### Comparing maximum atomic spin moments across crystals that contain iron

Here we have calculated the maximum atomic spin moments for 9 crystals that contain iron, using vdW-DF-C09 as the method and SIESTA as the program, and collected the results in a table. The structures used here were not relaxed with the same method but had been relaxed beforehand with PBE. The values of mean atomic mass are not outcomes of the calculations but follow from the formula of each crystal.

| crystal | structure | max. spin moment of an atom (μB) | mean atomic mass (u) |
|---|---|---|---|
| FeHSe2 | Pnnm | 1.0 | 54 |
| La2Ga4FeNi | Amm2 | 2.0 | 84 |
| FeCo2Ni | P4/mmm | 2.7 | 58 |
| Cr2FeSe2S2 | C2/m | 3.0 | 55 |
| FeRuO3 | R3m | 3.2 | 41 |
| LaFeO3 | R3m | 3.5 | 49 |
| BaFe2P2O8 | P-1 | 3.6 | 34 |
| LiNbFeO4 | Imma | 3.6 | 31 |
| AlFeF5 | Immm | 3.7 | 25 |

Reading down the column, we find that the maximum atomic spin moment is largest for AlFeF5, at 3.7 μB, and smallest for FeHSe2, at 1.0 μB. There is a clear inverse trend between the maximum atomic spin moment and the mean atomic mass. On the whole, the crystals with a larger maximum atomic spin moment show a lower mean atomic mass. We should not expect the rule to hold for every pair. For FeCo2Ni and FeHSe2, the maximum atomic spin moment values are 2.7 μB and 1.0 μB, so FeCo2Ni has the larger one, but the mean atomic mass values are 58 u and 54 u, and the mean atomic mass of FeCo2Ni is higher. Among the crystals listed, 4 contain oxygen. Their maximum atomic spin moment averages 3.5 μB, compared with 2.5 μB for the others.